The volume per atom, density and net spin moment per atom of crystals of three elements as calculated

For 13 crystals of three elements, the following table gives the volume per atom, density and net spin moment per atom. These values come from calculations with PBEsol, carried out in the unnamed code. The column for mean atomic mass stands apart from the rest, because it is determined by the formula rather than obtained from the calculations.

| crystal | structure | volume per atom (Å³) | density (g/cm³) | mean atomic mass (u) | net moment per atom (μB) |
|---|---|---|---|---|---|
| GaMo4S8 | F-43m | 17.4 | 5.2 | 54.6 | 0.043 |
| Li4Ti3Nb | Im-3m | 15.1 | 3.6 | 33.0 | 0.065 |
| NiAuF6 | P3 | 13.0 | 5.9 | 46.2 | 0.129 |
| CoPdSi | Amm2 | 12.6 | 8.5 | 64.5 | 0.189 |
| Na2OsBr6 | Fm-3m | 28.1 | 4.7 | 79.5 | 0.222 |
| Sr3Ru2O7 | I4/mmm | 12.8 | 6.2 | 48.1 | 0.286 |
| Co2SiGe | P4/mmm | 11.2 | 8.1 | 54.6 | 0.290 |
| CoRu2Sn | Pm-3m | 14.2 | 11.1 | 94.9 | 0.704 |
| FeNiPd2 | P4/mmm | 12.9 | 10.5 | 81.8 | 1.140 |
| LaHo3N4 | Pm-3m | 15.1 | 9.5 | 86.2 | 1.504 |
| Ho3ScN4 | Pm-3m | 13.2 | 9.4 | 74.5 | 1.504 |
| Ho3YN4 | Pm-3m | 14.0 | 9.5 | 80.0 | 1.504 |
| Mn3Ni2Si | Fd-3m | 12.1 | 7.1 | 51.7 | 1.789 |

Of all the crystals in the table, Mn3Ni2Si has the largest net spin moment per atom, at 1.789 μB, whereas GaMo4S8 has the smallest net spin moment per atom, at 0.043 μB. Crystals with a higher density tend to have a larger net spin moment per atom as well, although this is a tendency rather than a strict rule. Compare CoRu2Sn with Mn3Ni2Si: CoRu2Sn has the higher density, 11.1 g/cm³ against 7.1 g/cm³, while its net spin moment per atom of 0.704 μB is smaller than the 1.789 μB of Mn3Ni2Si. A mean net spin moment per atom of 1.504 μB is found for the 3 crystals that contain holmium, against 0.486 μB for all the rest.